Electron affinity, ionisation energy and minimum direct gap in sheets that contain selenium

The following table gives electron affinity, ionisation energy and minimum direct gap for 9 sheets that contain selenium. Each value is a calculated one. The method is revTPSS, and the program is VASP 6.6.1. The geometries come from an earlier relaxation with PBE+D3(BJ).

```
crystal	form	electron affinity (eV)	ionisation energy (eV)	minimum direct gap (eV)
Ga3In3Te2Se4	single layer	4.0	5.58	1.601
MoSe2	2 layers	4.0	5.12	1.519
WSe2	2 layers	3.7	5.00	1.631
InSe	single layer	4.3	6.10	1.865
WMoSe4	2 layers	3.9	5.08	1.333
Zr2Se3S	single layer	5.3	5.76	0.548
HfSe2	single layer	5.0	5.58	1.522
GeSn2Se6	3 layers	5.5	5.86	0.338
SnSeS	2 layers	5.5	6.31	1.259
```

Crystals with a larger electron affinity mostly have a higher ionisation energy as well. Zr2Se3S and InSe break the pattern. The electron affinity is 5.3 eV for Zr2Se3S and 4.3 eV for InSe. The ionisation energy is 5.76 eV for Zr2Se3S and 6.10 eV for InSe, so that of Zr2Se3S is lower.